Crystals that contain scandium: elastic constant C44, mean nearest-neighbour distance and Debye temperature

The table below lists the elastic constant C44, mean nearest-neighbour distance and Debye temperature of 17 crystals that contain scandium, all calculated with SevenNet-l3i5 in SevenNet.

```
crystal     structure  C44 (GPa)  mean nearest-neighbour distance (Å)  elastic Debye temperature (K)
MgSc3O          Pm-3m       44.4                               2.4283                          433.1
Sc2GaN3        I4/mmm      134.8                               2.1462                          722.5
ScVNi2         P4/mmm       53.5                               2.5726                          351.1
CaSc2HfO6          R3       65.6                               2.0878                          511.1
YSc2InN4        I-4m2      105.9                               2.2688                          597.9
YScInN3          I4mm       93.2                               2.2826                          540.8
ScZnInO4          R3m       49.5                               2.0540                          439.7
ScCd        CsCl type       28.6                               3.0721                          206.7
LuY2ScO6        P-6m2       73.0                               2.1513                          459.6
Sc2Hf2O7        Fd-3m       63.7                               2.1006                          498.2
YSc2N3         I4/mmm      125.6                               2.2376                          711.3
ScAl3O6            R3      107.6                               1.9008                          838.7
ScInO3            R32       65.4                               2.1190                          492.0
ScGaInN3         P3m1       52.9                               2.2418                          411.0
La2ScO2        I4/mmm       14.0                               2.7261                          224.7
ScTiRuBiO6         R3       33.4                               2.0254                          313.4
ScGa2InO6       P-3m1       93.0                               2.0013                          534.0
```

As a rule of thumb, the Debye temperature tends to be higher where the elastic constant C44 is higher. There are exceptions. Not every crystal fits, though. ScVNi2 has a higher elastic constant C44 than MgSc3O (53.5 GPa against 44.4 GPa), yet a lower Debye temperature (351.1 K against 433.1 K). LuY2ScO6 is a further exception. Its elastic constant C44 is higher than that of Sc2Hf2O7 (73.0 GPa against 63.7 GPa), yet its Debye temperature is lower than that of Sc2Hf2O7 (459.6 K against 498.2 K).